### Table: maximum gap near the Fermi level and maximum atomic spin moment for point defects in crystals that contain nitrogen

For 12 point defects in crystals that contain nitrogen, the maximum gap near the Fermi level and maximum atomic spin moment were computed with MS2 in VASP 6.6.1. The table shows them. Structure relaxation was done earlier, with r2SCAN.

| crystal | crystal structure | defect | max. gap near the Fermi level (eV) | max. spin moment of an atom (μB) |
|---|---|---|---|---|
| BN | – | N vacancy, sheet, cell of 31 atoms | 2.91 | 0.091 |
| Si5GeN8 | I-4 | 20% Al | 3.28 | 0.109 |
| Ba2H3NO6 | P-62m | La-doped, cell of 24 atoms | 3.18 | 0.267 |
| Al5Ga3N8 | Pm | Mg-doped, cell of 32 atoms | 3.11 | 0.272 |
| Si2N2O | Cmc2_1 | B-doped, cell of 30 atoms | 5.06 | 0.317 |
| Si2GeN4 | P2_1/m | C-doped, cell of 28 atoms | 2.33 | 0.364 |
| Si3N4 | P31c | C-doped, cell of 28 atoms | 3.07 | 0.368 |
| Si3Ge2SnN8 | Pm | In-doped, cell of 28 atoms | 1.88 | 0.390 |
| LaTiNO2 | I2_12_12_1 | 25% Cl | 1.20 | 0.483 |
| SiGe5N8 | I-4 | Ge vacancy (site 2 of 2), cell of 27 atoms | 0.92 | 0.543 |
| Si3Ge3N8 | P-6 | Ge vacancy, cell of 27 atoms | 1.68 | 0.601 |
| Si2SnN4 | Pm | Cr-doped, cell of 28 atoms | 1.16 | 1.734 |

The maximum gap near the Fermi level ranges from 0.92 eV for the Ge vacancy in SiGe5N8 to 5.06 eV for B-doped Si2N2O. In most cases, the crystal with the larger maximum atomic spin moment has the smaller maximum gap near the Fermi level. Not every pair follows the tendency. B-doped Si2N2O has a larger maximum atomic spin moment than the N vacancy in BN (0.317 μB against 0.091 μB), yet its maximum gap near the Fermi level of 5.06 eV is larger than the 2.91 eV of the N vacancy in BN.